**Films that contain chromium: density of states near the Fermi level and maximum atomic spin moment**

In the following table, 19 films that contain chromium are compared by their density of states near the Fermi level and maximum atomic spin moment. These values come from calculations with LDA in CP2K 2026.2. The crystal structures used here had been relaxed beforehand with a different method, PBEsol.

```
crystal              crystal structure                     film  DOS within 0.2 eV of the Fermi level (states/eV per atom)  max. spin moment of an atom (μB)
Ti8Cr4C3O3(110)                      –   7 Å, Cr at the surface                                                       1.35                               0.0
Cr6Co(111)                           –  11 Å, Co at the surface                                                       1.21                               0.0
CrSb(10-10)                  NiAs type                    3.4 Å                                                       1.00                               3.6
Cr3B2(101)                      P4/mbm                    5.1 Å                                                       0.90                               0.6
CrMoSi2(001)                      P2_1                    4.7 Å                                                       0.88                               0.1
Ti2CrN3(001)                      Immm                   17.5 Å                                                       0.85                               0.0
CrB(001)                          Cmcm                    4.3 Å                                                       0.79                               1.3
CrMo3C2N2(11-20)                 P-3m1                    4.2 Å                                                       0.75                               0.6
Ti3V10Cr2C10(11-20)                  –   7 Å, Cr at the surface                                                       0.75                               1.0
ZrCrCN(11-20)                     P3m1                    9.1 Å                                                       0.75                               0.0
CrSn2(0001)                     P6_422                    7.4 Å                                                       0.74                               3.8
MnCrAs2(010)                    Pmc2_1                    6.1 Å                                                       0.68                               3.3
CrB2(11-20)                     P6/mmm                    7.4 Å                                                       0.61                               0.8
CrTe(10-10)                  NiAs type                   10.5 Å                                                       0.58                               4.1
Cr2SbAs(100)                    Pmn2_1                    5.5 Å                                                       0.58                               3.6
Cr2SbTe(11-20)                   P-6m2                    6.0 Å                                                       0.57                               3.8
MnCrTe2(11-20)                   P-3m1                    8.2 Å                                                       0.55                               4.2
ZnCrTe2(11-20)                    R-3m                    7.9 Å                                                       0.42                               4.3
CrO2(100)                     P4_2/mnm                    8.8 Å                                                       0.38                               2.3
```

Of the crystals in the table, Ti8Cr4C3O3(110) has the highest density of states near the Fermi level, at 1.35 states/eV per atom, and CrO2(100) has the lowest density of states near the Fermi level, at 0.38 states/eV per atom. The density of states near the Fermi level and the maximum atomic spin moment tend to move in opposite directions, so a higher density of states near the Fermi level usually comes with a smaller maximum atomic spin moment. CrSb(10-10) and CrMo3C2N2(11-20) go against this tendency. CrSb(10-10) has the higher density of states near the Fermi level of the two (1.00 states/eV per atom against 0.75 states/eV per atom), but its maximum atomic spin moment (3.6 μB) is larger than that of CrMo3C2N2(11-20) (0.6 μB). A mean density of states near the Fermi level of 0.53 states/eV per atom is found for the 4 crystals that contain tellurium, while the other crystals have a mean of 0.81 states/eV per atom. With 0.75 states/eV per atom and 0.74 states/eV per atom, Ti3V10Cr2C10(11-20) and CrSn2(0001) are very close in density of states near the Fermi level. Their maximum atomic spin moment, however, is 1.0 μB for Ti3V10Cr2C10(11-20) and 3.8 μB for CrSn2(0001).